Using PBEsol as implemented in VASP, we computed the band gap and volume per atom of 6 crystals that contain iodine. The table below summarizes these values.

| crystal | band gap (eV) | volume per atom (Å³) |
|---|---|---|
| Ba2NaIO6 (Fm-3m) | 2.5 | 14.328 |
| CsRbSnI2Br4 (I-4m2) | 0.6 | 37.211 |
| La3GeI5 (P-1) | 0.3 | 39.063 |
| Au4IN (I-4m2) | 0.0 | 19.118 |
| AuI (zinc blende) | 0.0 | 32.309 |
| AgS4I (I4_1/a) | 0.0 | 26.375 |

Within this table, the volume per atom and the band gap show no clear relation to each other.